Using the unnamed code, the mean nearest-neighbour distance, density of states near the Fermi level and density of 10 crystals that contain indium were calculated with PBEsol. The results are tabulated below. The mean atomic mass is not a calculated result. It follows directly from the chemical formula.

| crystal | mean nearest-neighbour distance (Å) | mean atomic mass (u) | DOS within 0.2 eV of the Fermi level (states/eV per atom) | density (g/cm³) |
|---|---|---|---|---|
| InMo (P4/nmm) | 2.7665 | 105.4 | 0.51 | 9.418 |
| Sc3InN (Pm-3m) | 2.3907 | 52.7 | 0.46 | 5.086 |
| Ca3InO (Pm-3m) | 2.6103 | 50.2 | 0.70 | 3.720 |
| In3AsN2 (I-4m2) | 2.2630 | 74.6 | 0.18 | 6.497 |
| Y3InN (Pm-3m) | 2.5775 | 79.1 | 0.38 | 6.088 |
| Er3InN (Pm-3m) | 2.5759 | 126.1 | 2.64 | 9.723 |
| InSn3 (I-42d) | 3.0093 | 117.7 | 0.42 | 7.348 |
| Ba3InO (Pm-3m) | 2.9329 | 108.6 | 0.92 | 5.670 |
| InSn (NiAs type) | 3.0590 | 116.8 | 0.51 | 6.849 |
| InBi (zinc blende) | 2.9102 | 161.9 | 0.10 | 7.085 |

The density of states near the Fermi level is highest for Er3InN and lowest for InBi, with values of 2.64 states/eV per atom and 0.10 states/eV per atom respectively. No consistent tendency links the mean nearest-neighbour distance to the density of states near the Fermi level among the listed crystals.